This table contains 9 crystals with the zinc-blende structure. Their lattice parameter a and density were not taken from experiment but calculated with PBEsol+D3 in GPAW.

```
crystal,a (Å),density (g/cm³)
BN,3.59,3.6
CrN,4.34,5.4
BP,4.50,3.0
GaN,4.53,6.0
HfN,4.85,11.2
ZnS,5.31,4.3
ZnSe,5.58,5.5
MgS,5.61,2.1
CuI,5.91,6.1
```

At the upper end of the range of lattice parameter a lies CuI with 5.91 Å. At the lower end lies BN with 3.59 Å. When the crystals are ordered by lattice parameter a, the values of the density show no clear trend. The 4 crystals that contain nitrogen have a mean lattice parameter a of 4.33 Å, the remaining ones a mean of 5.38 Å.